## Crystals of space group I4/mmm: elastic constant C12, elastic constant C33 and elastic constant C11

In the following table, 14 crystals of space group I4/mmm are compared by their elastic constant C12, elastic constant C33 and elastic constant C11. These values come from calculations with MACE-MPA-0 in MACE.

| crystal | C12 (GPa) | C33 (GPa) | C11 (GPa) |
|---|---|---|---|
| K2Na2Br2O | 5.20 | 54.8 | 30.9 |
| Mn2FeCo2 | 34.84 | 246.0 | 295.2 |
| LaCu2PS2 | 43.47 | 83.1 | 91.1 |
| AlCu5Au2 | 47.37 | 155.6 | 212.2 |
| Ba2La2CuO6 | 47.50 | 142.2 | 178.9 |
| Sc2Al2As3N | 64.07 | 140.8 | 183.6 |
| CuPdSn | 89.90 | 139.1 | 128.5 |
| ThCo2Si2 | 91.48 | 243.9 | 253.9 |
| Sr4TaNbAl2O12 | 107.12 | 233.8 | 311.1 |
| Al3Fe4 | 111.29 | 175.9 | 164.1 |
| VAl3 | 124.66 | 267.7 | 177.7 |
| Ta2AlRuPb4O12 | 136.85 | 245.0 | 275.0 |
| TaAl3 | 154.54 | 347.6 | 252.9 |
| Fe3Co2 | 161.40 | 290.1 | 312.6 |

The highest elastic constant C11 is found for Fe3Co2 and the lowest for K2Na2Br2O, with values of 312.6 GPa and 30.9 GPa. There is a general tendency for the elastic constant C33 and the elastic constant C11 to rise together, so a higher elastic constant C33 usually comes with a higher elastic constant C11. VAl3 departs from this tendency: its elastic constant C33 is higher than that of Sr4TaNbAl2O12 (267.7 GPa against 233.8 GPa), yet its elastic constant C11 is lower (177.7 GPa against 311.1 GPa). Taking only the 3 crystals that contain cobalt, the mean elastic constant C11 comes out as 287.2 GPa, compared with 182.4 GPa for the remaining ones.